### Mean nearest-neighbour distance and surface energy of films with (11-20) faces that contain phosphorus

For 15 films with (11-20) faces that contain phosphorus, the mean nearest-neighbour distance and surface energy given here were calculated with SevenNet-0, using SevenNet 0.13.0.

<table>
<tr><th>crystal</th><th>crystal structure</th><th>film</th><th>mean nearest-neighbour distance (Å)</th><th>surface energy (J/m²)</th></tr>
<tr><td>In2SbP(11-20)</td><td>R3m</td><td>4.4 Å</td><td>2.6241</td><td>0.298</td></tr>
<tr><td>Al2In3As4P(11-20)</td><td>R3m</td><td>6.3 Å</td><td>2.5272</td><td>0.451</td></tr>
<tr><td>TaNb2P3(11-20)</td><td>P-6m2</td><td>5.0 Å</td><td>2.5180</td><td>1.768</td></tr>
<tr><td>GaIn2As2P(11-20)</td><td>P3m1</td><td>6.3 Å</td><td>2.5072</td><td>0.472</td></tr>
<tr><td>AlGaIn3P5(11-20)</td><td>R3m</td><td>8.1 Å</td><td>2.4281</td><td>0.549</td></tr>
<tr><td>AlInAsP(11-20)</td><td>R3m</td><td>8.2 Å</td><td>2.4217</td><td>0.557</td></tr>
<tr><td>MoP(11-20)</td><td>WC type</td><td>6.4 Å</td><td>2.4096</td><td>1.520</td></tr>
<tr><td>Al2GaIn2P5(11-20)</td><td>R3m</td><td>8.0 Å</td><td>2.3873</td><td>0.606</td></tr>
<tr><td>Al2AsP(11-20)</td><td>R3m</td><td>9.9 Å</td><td>2.3711</td><td>0.700</td></tr>
<tr><td>Ga2AsP(11-20)</td><td>P3m1</td><td>3.9 Å</td><td>2.3614</td><td>0.482</td></tr>
<tr><td>GaP(11-20)</td><td>wurtzite</td><td>5.7 Å</td><td>2.3474</td><td>0.654</td></tr>
<tr><td>GaAlP2(11-20)</td><td>P3m1</td><td>7.8 Å</td><td>2.3426</td><td>0.714</td></tr>
<tr><td>Ta2BP(11-20)</td><td>R-3m</td><td>6.7 Å</td><td>2.2952</td><td>2.408</td></tr>
<tr><td>B4AsPN2(11-20)</td><td>P3m1</td><td>4.4 Å</td><td>1.6579</td><td>-0.058</td></tr>
<tr><td>B2PN(11-20)</td><td>R3m</td><td>8.7 Å</td><td>1.6341</td><td>0.118</td></tr>
</table>

Among the crystals listed, Ta2BP(11-20) has the highest surface energy, at 2.408 J/m², and B4AsPN2(11-20) the lowest, at -0.058 J/m². Comparing the surface energy with the mean nearest-neighbour distance across the table reveals no evident trend.